This table gathers the volume per atom and Poisson's ratio of 9 crystals that contain germanium, all computed at the rVV10 level with VASP.

```
crystal           volume per atom (Å³)  Poisson's ratio
GeSnSe2 (P4/mmm)                26.377             0.24
GeSe (Pnma)                     24.986             0.28
GeSnS2 (Pmn2_1)                 24.025             0.26
GeSe (rock salt)                23.689             0.20
GeSnS2 (P4/mmm)                 23.398             0.26
Ge4SeS3 (R3m)                   22.679             0.26
GePbO2 (P4/nmm)                 17.909             0.34
GeSnO2 (P4/nmm)                 16.804             0.29
GeSnO2 (P4mm)                   16.796             0.30
```

The Poisson's ratio ranges from 0.20 for GeSe (rock salt) to 0.34 for GePbO2. Broadly speaking, volume per atom and Poisson's ratio move in opposite directions in this table. One departure from the rule concerns GeSe (Pnma) and GeSe (rock salt). Although GeSe (Pnma) has the larger volume per atom (24.986 Å³, compared with 23.689 Å³), its Poisson's ratio of 0.28 is higher than the 0.20 of GeSe (rock salt). Similar volumes per atom of 23.689 Å³ and 23.398 Å³ conceal a clear difference in Poisson's ratio between GeSe (rock salt) and GeSnS2 (P4/mmm): 0.20 compared with 0.26.